Listed below are 12 crystals that contain gold with their bulk modulus and formation energy, as obtained from PBE calculations in the unnamed plane-wave code. The mean atomic mass is not a calculated result but follows directly from the chemical formula.

```
crystal        structure  bulk modulus (GPa)  mean atomic mass (u)  formation energy (eV/atom)
In4Au             I4/mmm               39.77                   131                      −0.059
Na2Au2GePb            Cm               41.82                   120                      −0.279
InAu3O2             Pmma               51.39                   123                      −0.100
Ba2AuPtAs2         P-6m2               58.30                   136                      −0.972
ScAuSn      half-Heusler               89.59                   120                      −0.772
MgAlAu2         P6_3/mmc               99.52                   111                      −0.523
Ni2AuSn            Pm-3m              142.49                   108                      −0.050
Ni2AuSn           P4/mmm              146.84                   108                      −0.090
Au7Pt              Fm-3m              152.74                   197                       0.006
Co3Au         Cu3Au type              185.52                    93                       0.165
Au3Pt5            I4/mmm              204.71                   196                       0.057
AuIrMo6             Pm-3              252.66                   121                       0.036
```

The formation energy ranges from −0.972 eV/atom for Ba2AuPtAs2 to 0.165 eV/atom for Co3Au. The formation energy and the bulk modulus largely increase together: the higher the bulk modulus, the higher the formation energy in most cases. An exception to this tendency is ScAuSn: its bulk modulus is higher than that of In4Au (89.59 GPa against 39.77 GPa), yet its formation energy is lower (−0.772 eV/atom against −0.059 eV/atom). A further exception is found for Ba2AuPtAs2 and Na2Au2GePb: the bulk modulus of Ba2AuPtAs2 is higher (58.30 GPa against 41.82 GPa), yet its formation energy is lower (−0.972 eV/atom against −0.279 eV/atom).